**Table of bulk modulus, minimum direct gap, density and estimated Vickers hardness for crystals that contain indium**

The table below covers 9 crystals that contain indium. Its columns give the bulk modulus, minimum direct gap, density and estimated Vickers hardness. None of these values was measured. They come from PBEsol calculations in the unnamed code.

| crystal | structure | bulk modulus (GPa) | minimum direct gap (eV) | density (g/cm³) | estimated Vickers hardness (GPa) |
|---|---|---|---|---|---|
| AlGa3In2N6 | P31m | 169.1 | 1.2 | 6.101 | 13 |
| Ga2In3P5 | Imm2 | 73.0 | 0.9 | 4.582 | 6 |
| AlGaIn2AsP3 | Cm | 72.2 | 0.8 | 4.400 | 6 |
| GaIn3P4 | Cm | 70.2 | 0.7 | 4.655 | 5 |
| Ga2In5P7 | R3m | 70.2 | 0.6 | 4.623 | 5 |
| AlIn3N4 | P-43m | 150.6 | 0.5 | 6.312 | 10 |
| Al2GaInSb4 | P-4m2 | 50.5 | 0.5 | 4.973 | 4 |
| Ga3In2AsN4 | P1 | 132.8 | 0.2 | 6.420 | 10 |
| AlIn2Sb3 | Imm2 | 46.1 | 0.2 | 5.274 | 4 |

- Crystals with a higher bulk modulus tend to have a higher estimated Vickers hardness as well.
- The bulk modulus spans a range from 46.1 GPa for AlIn2Sb3 to 169.1 GPa for AlGa3In2N6.
- The 3 crystals that contain nitrogen have a mean bulk modulus of 150.8 GPa. For the others the mean is 63.7 GPa.